For 10 crystals that contain aluminium, the volume per atom and effective electron mass were calculated with HSE06 using VASP, and the results are gathered in the following table. The column of mean atomic masses stands apart from the rest, as these values follow from the formula rather than from the calculations.

| crystal | structure | volume per atom (Å³) | mean atomic mass (u) | electron mass (mₑ) |
|---|---|---|---|---|
| AlCd2CuSe4 | I-4 | 25.219 | 78.9 | 0.13 |
| AlCdNO | Pmc2_1 | 12.782 | 42.3 | 0.25 |
| AlGa3Ag4Te8 | C2 | 30.824 | 105.5 | 0.11 |
| Al2Ag2S3O | C2 | 20.456 | 47.7 | 0.30 |
| Al4C3 | R-3m | 11.411 | 20.6 | 0.34 |
| AlGa3Ag4S8 | C2 | 21.618 | 57.8 | 0.20 |
| AlGa3Ag4Se8 | C2 | 24.988 | 81.2 | 0.13 |
| MgAlNO | Pmc2_1 | 11.072 | 20.3 | 0.31 |
| Zn2AlAgSe4 | I-42m | 23.893 | 72.7 | 0.15 |
| AlInO3 | R3c | 10.160 | 38.0 | 0.31 |

As a rough tendency, rather than a strict rule, the effective electron mass is smaller for those crystals whose mean atomic mass is higher. The comparison between Al2Ag2S3O and AlCdNO does not fit this picture. The mean atomic mass of Al2Ag2S3O is 47.7 u, higher than the 42.3 u of AlCdNO, but the effective electron mass of Al2Ag2S3O is larger, at 0.30 mₑ compared with 0.25 mₑ.

Calculations of this kind cannot show whether all of these crystals can actually be made, and some of them exist only on paper.